**Films that contain magnesium: density of states near the Fermi level and work function**

The table lists the density of states near the Fermi level and work function of 6 films that contain magnesium, calculated with PBEsol in GPAW. The geometries used here come from relaxations with PBE.

| crystal | crystal structure | film | DOS within 0.2 eV of the Fermi level (states/eV per atom) | work function (eV) |
|---|---|---|---|---|
| Li2Mg2Sc(110) | – | 9 Å, Sc at the surface | 1.0 | 3.33 |
| MgPb(11-20) | R-3m | 7.1 Å | 0.4 | 3.57 |
| Mg5Ge(10-10) | R32 | 9.4 Å | 0.4 | 3.58 |
| MgZr2TiBi2(100) | Immm | 4.2 Å | 1.2 | 3.62 |
| LiMg2Ag(110) | Heusler | 9.4 Å | 0.4 | 3.93 |
| MgIn5(10-10) | – | 10 Å, In at the surface | 0.5 | 4.04 |

The work function ranges from 3.33 eV for Li2Mg2Sc(110) to 4.04 eV for MgIn5(10-10). The density of states near the Fermi level and the work function appear unrelated for these crystals.